Crystals of space group C2/m and their calculated effective hole mass, minimum optical phonon frequency and band gap

These 9 crystals of space group C2/m are listed with their effective hole mass, minimum optical phonon frequency and band gap, which we calculated with r2SCAN in the unnamed plane-wave code.

```
crystal    hole mass (mₑ)  min. optical phonon at Γ (cm⁻¹)  band gap (eV)
Si3GeO8              1.26                              216            4.9
MgTiO3               2.25                              132            3.3
Y2Sc3AlN6            0.41                             -108            0.6
Sc3AlN4              0.41                              192            0.7
Li3Ag5O4             0.91                             -189            1.1
HfGeO4               2.32                               80            4.3
ZrIn2F6              0.95                               26            2.9
Ba5SeS4              0.63                               60            2.5
Sr2Nb2O7             1.99                               86            4.5
```

A larger band gap usually comes with a larger effective hole mass here, with some exceptions. The trend fails for Si3GeO8 and MgTiO3. Si3GeO8 leads in band gap, 4.9 eV to 3.3 eV, and yet its effective hole mass of 1.26 mₑ is smaller than the 2.25 mₑ of MgTiO3. Split the table: the 5 crystals that contain oxygen average 1.75 mₑ in effective hole mass, the remaining ones 0.60 mₑ.

Negative values in the phonon column are how imaginary frequencies are listed. Any such value means the structure is unstable in this form.